For 13 crystals that contain strontium I calculated the maximum zone-centre phonon frequency without LO shift and minimum direct gap with LDA, using GPAW 26.7.0, and collected the results below.

```
crystal          structure  max. phonon at Γ, no LO shift (cm⁻¹)  minimum direct gap (eV)
SrZrN2                R-3m                                602.25                      0.6
SrZnAsF             P4/nmm                                308.01                      0.6
SrHfN2                R-3m                                619.66                      0.7
SrLiAs               P-6m2                                419.65                      0.8
SrCu2Se2            I4/mmm                                194.82                      0.8
SrTiO3    cubic perovskite                                554.89                      2.2
SrTiO3                 R3m                                557.62                      2.2
SrSe             rock salt                                143.86                      2.5
SrZrO3                Amm2                                563.90                      3.7
SrHfO3    cubic perovskite                                621.79                      3.9
SrClF         half-Heusler                                245.31                      6.0
CsSrF3    cubic perovskite                                391.38                      6.3
SrF2              fluorite                                303.13                      7.0
```

Minimum direct gap and maximum zone-centre phonon frequency without LO shift show no clear connection in this set of crystals.